**Mean nearest-neighbour distance, effective electron mass and minimum direct gap calculated for crystals of two elements**

Calculated values of the mean nearest-neighbour distance, effective electron mass and minimum direct gap are reported for 7 crystals of two elements. All calculations were performed with VASP at the LDA+SOC level.

| crystal | mean nearest-neighbour distance (Å) | electron mass (mₑ) | minimum direct gap (eV) |
|---|---|---|---|
| AlP (zinc blende) | 2.36 | 0.31 | 3.185 |
| GaP (zinc blende) | 2.34 | 0.30 | 1.861 |
| Li2Se (antifluorite) | 2.54 | 0.36 | 3.379 |
| Li2Te (antifluorite) | 2.76 | 0.34 | 3.000 |
| BP (zinc blende) | 1.95 | 0.31 | 3.377 |
| Li2S (antifluorite) | 2.42 | 0.38 | 4.346 |
| InP (zinc blende) | 2.52 | 0.05 | 0.564 |

In most cases, the minimum direct gap is larger where the effective electron mass is larger. This tendency is not followed by Li2Te and BP. Although the effective electron mass of Li2Te is larger (0.34 mₑ against 0.31 mₑ), its minimum direct gap of 3.000 eV is smaller than the 3.377 eV of BP.